### Elastic constant C11, elastic constant C33 and lattice parameter a across crystals of space group R32, computed values

The values in the table are computed ones: the elastic constant C11, elastic constant C33 and lattice parameter a of 6 crystals of space group R32, from PBE runs in CP2K 2026.2. We list the mean atomic mass as well, but it is fixed by the formula and not computed in these runs.

| crystal | C11 (GPa) | C33 (GPa) | mean atomic mass (u) | a (Å) |
|---|---|---|---|---|
| Nb3V3As2 | 292.44 | 291.09 | 72.67 | 7.031 |
| CaZrS3 | 94.95 | 97.21 | 45.50 | 6.843 |
| CaHfS3 | 100.50 | 105.58 | 62.95 | 6.805 |
| GaBiO3 | 238.32 | 177.13 | 65.34 | 5.664 |
| AlInO3 | 328.49 | 280.28 | 37.96 | 5.258 |
| ScAlO3 | 359.79 | 312.30 | 23.99 | 5.108 |

- The highest elastic constant C33 belongs to ScAlO3 (312.30 GPa), the lowest elastic constant C33 to CaZrS3 (97.21 GPa).
- Crystals with a higher elastic constant C33 tend to have a higher elastic constant C11 as well, though this is not a strict rule.
- Compare Nb3V3As2 with AlInO3. Although Nb3V3As2 has a higher elastic constant C33 (291.09 GPa versus 280.28 GPa), its elastic constant C11 is lower (292.44 GPa versus 328.49 GPa).